The table lists the longitudinal speed of sound and maximum atomic spin moment of 8 crystals of space group Cmmm, calculated with PBEsol in the unnamed code.

```
crystal,longitudinal speed of sound (km/s),max. spin moment of an atom (μB)
InMoO4,6.931,0.59
Al3FeNi4,6.226,2.59
VSnO4,7.824,0.85
CrIn2TeO8,6.657,1.71
MnCd2Re5Ge4,4.906,2.79
NbRuO4,7.491,0.23
Mn3Cd2Re3Ge4,4.920,2.81
VIrO4,6.885,0.57
```

Of the crystals in the table, Mn3Cd2Re3Ge4 has the largest maximum atomic spin moment (2.81 μB) and NbRuO4 has the smallest maximum atomic spin moment (0.23 μB). There is a general trend in the table. When the maximum atomic spin moment is larger, the longitudinal speed of sound is in most cases lower. An exception can be seen in VSnO4 and VIrO4. With a maximum atomic spin moment of 0.85 μB against 0.57 μB, VSnO4 has the larger maximum atomic spin moment, and still its longitudinal speed of sound is higher: 7.824 km/s against 6.885 km/s for VIrO4. A mean maximum atomic spin moment of 0.79 μB is found for the 5 crystals that contain oxygen, against 2.73 μB for the remaining ones.